## Exercise: comparing volume per atom and band gap across crystals of three elements

The table below lists the volume per atom and band gap of 9 crystals of three elements, all calculated with AM05+U in VASP.

```
crystal	volume per atom (Å³)	band gap (eV)
Mg2ZnO3 (P-3m1)	9.29	3.6
WMoO6 (P4/mmm)	13.69	0.2
ZnSnO3 (Amm2)	16.41	0.8
GdYN2 (P-6m2)	17.27	0.3
Sc3InN (Pm-3m)	17.30	0.0
YNiSb (half-Heusler)	20.07	0.0
Y3InN (Pm-3m)	21.61	0.0
NbAg3S4 (P-43m)	26.47	1.7
Li3NbS4 (P-43m)	28.48	2.8
```

There is no obvious tendency linking volume per atom and band gap among these crystals.